### Electronic permittivity and band gap of crystals that contain rubidium

The table lists the electronic permittivity and band gap of 12 crystals that contain rubidium. All values were calculated with PBEsol in VASP.

```
crystal      structure  electronic relative permittivity  band gap (eV)
Rb2PdF6          Fm-3m                             2.343            2.3
Rb3NaBr4         Pm-3m                             2.648            3.8
Rb2KTaO8         I-42m                             2.773            3.2
Rb3TaO8          I-42m                             2.787            3.2
Rb2LiInCl6       Fm-3m                             3.076            2.9
RbNaH2          P4/mmm                             3.215            1.9
Rb2PtCl6         Fm-3m                             3.355            1.8
Rb2SnBr4Cl2     I4/mmm                             3.378            1.3
Rb6TeSe2          Immm                             3.459            1.8
Rb6Te2Se          Immm                             3.495            1.9
Rb4SnS4          P-43m                             3.678            2.0
Rb2AgSbCl6       Fm-3m                             4.743            1.1
```

In most cases, a higher electronic permittivity goes with a smaller band gap. There may be exceptions. The trend does not hold for Rb4SnS4 and Rb2PtCl6. Rb4SnS4 has an electronic permittivity of 3.678 and Rb2PtCl6 one of 3.355. Still, the band gap of Rb4SnS4 is larger: 2.0 eV against 1.8 eV.